## Median optical transition energy and mean nearest-neighbour distance of crystals that contain silver

The table lists 7 crystals that contain silver together with their median optical transition energy and mean nearest-neighbour distance, as calculated with PBEsol in VASP 6.6.1.

| crystal | structure | median optical transition energy (eV) | mean nearest-neighbour distance (Å) |
|---|---|---|---|
| ScAg2SbS4 | P2/m | 2.707 | 2.648 |
| Mg2Ag4GeSnSe8 | C2 | 3.536 | 2.518 |
| ZrZnAg2Se4 | I-42m | 3.675 | 2.505 |
| CaAg2SiS4 | I222 | 5.121 | 2.318 |
| CaAgAuSiS4 | C2 | 5.093 | 2.289 |
| AgNbO3 | P4mm | 5.278 | 2.064 |
| Sc2AlAg3O6 | C2/m | 5.045 | 1.992 |

Where the median optical transition energy is higher, the mean nearest-neighbour distance is usually smaller. The trend does not hold for CaAg2SiS4 compared with Sc2AlAg3O6. With 5.121 eV against 5.045 eV, CaAg2SiS4 has the higher median optical transition energy, but its mean nearest-neighbour distance of 2.318 Å is larger than that of Sc2AlAg3O6, which is 1.992 Å. None of the other crystals reaches the median optical transition energy of AgNbO3, which is 5.278 eV, and none goes below that of ScAg2SbS4, which is 2.707 eV.

Whether all of these crystals can be made is not something these calculations tell us, and some are known only on paper.